**Table of elastic constant C12, minimum direct gap, lattice parameter a and elastic constant C11 for crystals of space group Pn-3m**

For 6 crystals of space group Pn-3m, this entry gives elastic constant C12, minimum direct gap, lattice parameter a and elastic constant C11 as obtained from LDA calculations in VASP.

| crystal | C12 (GPa) | minimum direct gap (eV) | a (Å) | C11 (GPa) |
|---|---|---|---|---|
| Cu2O | 141.52 | 0.7 | 4.18 | 156.31 |
| Cu2S | 82.80 | 1.3 | 4.83 | 82.68 |
| Na2O | 36.76 | 0.7 | 4.91 | 29.99 |
| Cu2Se | 67.10 | 1.7 | 5.09 | 69.66 |
| Ag2S | 63.13 | 1.8 | 5.26 | 61.42 |
| Ag2Se | 51.99 | 1.5 | 5.52 | 50.30 |

Crystals with a larger minimum direct gap tend to have a larger lattice parameter a as well. Cu2S runs against this tendency: its minimum direct gap of 1.3 eV is larger than that of Na2O (0.7 eV), yet its lattice parameter a, 4.83 Å, is smaller than the 4.91 Å of Na2O. Of the crystals listed, Ag2Se has the largest lattice parameter a, 5.52 Å, and Cu2O the smallest, 4.18 Å. Replacing one element by the next in its group raises the lattice parameter a at each step: Cu2O 4.18 Å, Cu2S 4.83 Å, Cu2Se 5.09 Å. The 3 crystals that contain copper have a mean lattice parameter a of 4.70 Å. The others average 5.23 Å.